The table below lists 14 films that contain molybdenum with their density of states near the Fermi level, work function and mean nearest-neighbour distance. All values were calculated with PBEsol in VASP 6.6.1.

\begin{tabular}{lrrrrr}
\hline
crystal & crystal structure & film & DOS within 0.2 eV of the Fermi level (states/eV per atom) & work function (eV) & mean nearest-neighbour distance (Å) \\
\hline
Co2Ni3Mo5(101) & – & 11 Å, Co at the surface & 1.045 & 5.10 & 2.543 \\
CoMoSi(110) & half-Heusler & 9.7 Å & 0.762 & 4.76 & 2.310 \\
TaNbMoP3(10-10) & – & 10 Å, Mo at the surface & 0.588 & 4.53 & 2.451 \\
W3Mo2(110) & – & 11 Å, Mo at the surface & 0.784 & 4.57 & 2.657 \\
WMo2(010) & – & 9 Å, Mo at the surface & 0.920 & 4.79 & 2.656 \\
W2Mo3(100) & C2/m & 3.5 Å & 1.074 & 4.33 & 2.466 \\
CoMo2(101) & I4/mcm & 3.7 Å & 1.580 & 4.48 & 2.360 \\
WMo5(100) & P2/m & 8.2 Å & 0.757 & 4.13 & 2.564 \\
NiMo(101) & P4/mmm & 8.6 Å & 0.996 & 4.94 & 2.542 \\
TaW2Mo(010) & – & 9 Å, Ta at the surface & 0.701 & 4.86 & 2.675 \\
Cr3Mo2B10(11-20) & – & 7 Å, Mo at the surface & 0.672 & 5.20 & 1.863 \\
Nb2Mo3(100) & C2/m & 12.9 Å & 0.678 & 3.72 & 2.632 \\
Mo2C(010) & Pbcn & 9.0 Å & 0.699 & 4.24 & 2.067 \\
Nb4Mo2C3(10-10) & – & 8 Å, Mo at the surface & 0.781 & 3.80 & 2.119 \\
\hline
\end{tabular}

Sorting by work function does not bring any clear order into density of states near the Fermi level for this set. Taking only the 3 crystals that contain niobium, the mean work function comes to 4.02 eV. The rest of the table gives 4.67 eV.